For 12 crystals of space group P-6m2, the table shows the minimum direct gap, formation energy and effective electron mass. These were obtained from r2SCAN+rVV10 calculations in the unnamed code.

| crystal | minimum direct gap (eV) | formation energy (eV/atom) | electron mass (mₑ) |
|---|---|---|---|
| ZnSnSe2 | 0.77 | -0.438 | 0.598 |
| WMoO4 | 1.46 | -2.083 | 0.630 |
| GaBP2 | 0.88 | 0.400 | 0.352 |
| Y2Cl3F3 | 4.74 | -3.194 | 0.973 |
| ScPbPI2 | 1.14 | -0.726 | 0.891 |
| Lu2Cl3F3 | 4.98 | -3.056 | 0.986 |
| La2BeSb2Te | 1.14 | -0.780 | 0.557 |
| ScPbPCl2 | 1.13 | -0.917 | 1.686 |
| ZnSnS2 | 1.06 | -0.577 | 0.772 |
| ScPbSbBr2 | 1.07 | -0.583 | 0.430 |
| WMo3Te8 | 1.00 | -0.250 | 0.507 |
| LuPbAsI2 | 1.22 | -0.680 | 1.173 |

- The formation energy ranges from -3.194 eV/atom for Y2Cl3F3 to 0.400 eV/atom for GaBP2.
- Crystals with a larger minimum direct gap mostly have a lower formation energy. There are exceptions.
- LuPbAsI2 does not fit the pattern when set beside ScPbPCl2. Its minimum direct gap is larger (1.22 eV against 1.13 eV). Its formation energy is higher (-0.680 eV/atom against -0.917 eV/atom).
- Among the crystals, 3 contain chlorine. Their mean formation energy is -2.389 eV/atom, against -0.635 eV/atom for the rest.